### Computed formation energy and mean nearest-neighbour distance for crystals of three elements

Using the unnamed code and PBE+D3(BJ), we obtained the formation energy and mean nearest-neighbour distance of 15 crystals of three elements, listed in the table that follows.

\begin{tabular}{lrrr}
\hline
crystal & structure & formation energy (eV/atom) & mean nearest-neighbour distance (Å) \\
\hline
Bi4I3Br & Cm & -0.528 & 3.0474 \\
ZnCu3O4 & I4mm & -0.508 & 1.9447 \\
HfTeS & P3m1 & -1.242 & 2.6506 \\
Ga2TeSe2 & R-3m & -0.357 & 2.5990 \\
HfSeS & P-3m1 & -1.506 & 2.6051 \\
WMoO4 & P-3m1 & -1.893 & 2.0390 \\
PbSO & P4/nmm & -0.297 & 2.5202 \\
Mo4Se3S5 & P3m1 & -0.881 & 2.4429 \\
Ca3MgCl8 & C2/m & -2.403 & 2.6105 \\
ScNbS4 & I-4 & -1.127 & 2.3083 \\
ZrTiSe4 & P-3m1 & -1.212 & 2.6163 \\
WTeS & P6\_3mc & -0.463 & 2.5224 \\
CaTe3N & R-3 & -0.126 & 2.2871 \\
Mo3SnS8 & Imm2 & -0.675 & 2.4256 \\
NbS2Br2 & C2/m & -1.041 & 2.3952 \\
\hline
\end{tabular}

Of all the entries, CaTe3N reaches the highest formation energy (-0.126 eV/atom), while Ca3MgCl8 has the lowest formation energy (-2.403 eV/atom). Knowing the formation energy of a crystal in this set says little about its mean nearest-neighbour distance.